Volume per atom and density of elemental crystals

This table records the calculated volume per atom and density for 13 elemental crystals. All calculations were done with revPBE in the unnamed plane-wave code.

| crystal | volume per atom (Å³) | density (g/cm³) |
|---|---|---|
| Co (P6/mmm) | 10.8 | 9.10 |
| W (Pm-3n) | 16.5 | 18.49 |
| Os (bcc) | 14.9 | 21.19 |
| Re (Pm-3n) | 15.3 | 20.21 |
| Mo (Fddd) | 16.2 | 9.81 |
| Mg (P6/mmm) | 23.9 | 1.69 |
| Nb (Fddd) | 18.7 | 8.25 |
| Bi (hcp) | 32.3 | 10.75 |
| Bi (diamond) | 49.7 | 6.98 |
| Pd (fcc) | 15.6 | 11.32 |
| P (diamond) | 21.1 | 2.44 |
| Na (P6/mmm) | 39.6 | 0.96 |
| Cs (P6/mmm) | 140.3 | 1.57 |

Crystals with a higher density mostly had a smaller volume per atom. W did not follow this tendency. Its density was higher than that of Co (18.49 g/cm³ against 9.10 g/cm³), yet its volume per atom was larger, at 16.5 Å³ against 10.8 Å³.

Since density is mean atomic mass over volume per atom, the heavier atoms of W (183.84 u, compared with 58.93 u for Co) made it the denser of the two despite its larger volume per atom. Bi (hcp) and Nb were a further exception: Bi (hcp) had the higher density of the two (10.75 g/cm³ against 8.25 g/cm³), yet its volume per atom was larger than that of Nb (32.3 Å³ against 18.7 Å³). We traced the higher density of Bi (hcp) to its mean atomic mass of 208.98 u, against 92.91 u for Nb. Its larger volume per atom was not enough to offset this. In this set, the volume per atom was largest for Cs, with 140.3 Å³, and smallest for Co, with 10.8 Å³.